### Calculated substitution energy and distance to the site's neighbours of mercury-doped crystals

Listed below are 12 mercury-doped crystals, each with its substitution energy and distance to the site's neighbours as calculated with PET-OMat-S+D3(BJ) in UPET.

```
crystal    crystal structure                      defect  substitution energy (eV)  mean distance to neighbours (Å)
LaGaO3                  R-3c  Hg-doped, cell of 30 atoms                       6.2                            2.242
ZnCN2                  I-42d  Hg-doped, cell of 48 atoms                       2.2                            2.286
ScAlIn2N4              P-42m  Hg-doped, cell of 32 atoms                       5.5                            2.336
YAlN2                   R-3m  Hg-doped, cell of 28 atoms                       6.1                            2.420
LiTaO3                   R3c  Hg-doped, cell of 40 atoms                       5.2                            2.445
Al2GaInP4                 Pm  Hg-doped, cell of 32 atoms                       1.3                            2.496
Ga4TeSe2S               P3m1  Hg-doped, cell of 32 atoms                       1.0                            2.640
GaIn3Se3S               P3m1  Hg-doped, cell of 32 atoms                       1.0                            2.706
GaIn3Se4                P3m1  Hg-doped, cell of 32 atoms                       0.8                            2.726
InSe                P6_3/mmc  Hg-doped, cell of 32 atoms                       0.9                            2.728
AlSb                    Pa-3  Hg-doped, cell of 32 atoms                       0.3                            2.812
RbAu               CsCl type  Hg-doped, cell of 32 atoms                      −0.1                            3.663
```

Broadly, the substitution energy and the distance to the site's neighbours move in opposite directions, with some exceptions. One exception is Hg-doped YAlN2: its substitution energy is higher than that of Hg-doped ZnCN2 (6.1 eV against 2.2 eV), yet its distance to the site's neighbours, 2.420 Å, is larger than that of Hg-doped ZnCN2, 2.286 Å.

All defects considered here are neutral, with energies given for atoms exchanged with the pure elements.